## Results for volume per atom and elastic constant C11 of crystals with the rock-salt structure

The table lists the volume per atom and elastic constant C11 of 11 crystals with the rock-salt structure, as calculated with CHGNet 0.3.0 in the chgnet package.

```
crystal  volume per atom (Å³)  C11 (GPa)
YP                      22.87      148.2
ScP                     18.98       96.6
HfC                     12.57      373.4
SiGe                    17.50      151.3
LaP                     27.15      113.5
TaC                     11.27      356.3
MgSe                    20.77      126.6
GeC                     10.30      358.4
LaBi                    36.39       82.0
PbSe                    30.05       41.3
MgO                      9.64      214.6
```

For LaBi a volume per atom of 36.39 Å³ was obtained, the largest in the set, and for MgO one of 9.64 Å³, the smallest. Where the volume per atom is larger, the elastic constant C11 is mostly lower.

An exception is found in HfC and MgO: the volume per atom of HfC is larger (12.57 Å³ against 9.64 Å³), yet its elastic constant C11 is higher (373.4 GPa against 214.6 GPa). YP and ScP also depart from the tendency. Although a larger volume per atom is obtained for YP (22.87 Å³, compared with 18.98 Å³ for ScP), its elastic constant C11 of 148.2 GPa is higher than the 96.6 GPa found for ScP. A steady rise of the volume per atom is found down the group in the series ScP 18.98 Å³, YP 22.87 Å³, LaP 27.15 Å³.